For 12 point defects in crystals that contain caesium, the table lists gap between filled and empty levels and defect formation energy. These are calculated values, obtained with PBE in VASP 6.6.1.

```
crystal      crystal structure                                                                        defect  gap between filled and empty levels (eV)  defect formation energy (eV)
CsLiSO4                   P6_3                                                   S vacancy, cell of 27 atoms                                     1.700                          13.5
Cs2HfI6                  Fm-3m                                                  Hf vacancy, cell of 35 atoms                                     0.552                           6.8
CsAlO2                   Fd-3m                                                   O vacancy, cell of 31 atoms                                     2.943                           6.2
Cs2CdHgF6                Fm-3m                                                  Cs vacancy, cell of 29 atoms                                     0.000                           5.5
Cs2AgSbCl6               Fm-3m                                                  Cs vacancy, cell of 29 atoms                                     0.000                           4.0
CsLiH4SO5                   Cm                                     H vacancy (site 2 of 3), cell of 23 atoms                                     0.305                           2.7
CsMnI3                P6_3/mmc                                                   I vacancy, cell of 29 atoms                                     0.000                           2.3
CsBi                    P2_1/c                                             Cs interstitial, cell of 33 atoms                                     0.000                           0.6
Cs2O                      R-3m                                                  Cs vacancy, cell of 35 atoms                                     0.000                           0.3
Cs2Rb2BrCl3               Pmm2  Cl-on-Br antisite, +0.8% biaxial strain in the (100) plane, cell of 32 atoms                                     4.543                          −0.3
Cs2Se5              P2_12_12_1                                    Se vacancy (site 4 of 5), cell of 27 atoms                                     0.944                          −0.6
CsRbICl                   P4mm                                            Cl-on-I antisite, cell of 32 atoms                                     3.973                          −0.7
```

The 3 crystals that contain chlorine have a mean gap between filled and empty levels of 2.839 eV, compared with 0.716 eV for the rest. The gap between filled and empty levels and the defect formation energy seem to vary quite independently of each other in these crystals. Each defect is neutral, and its energy is taken relative to the pure elements for the atoms exchanged.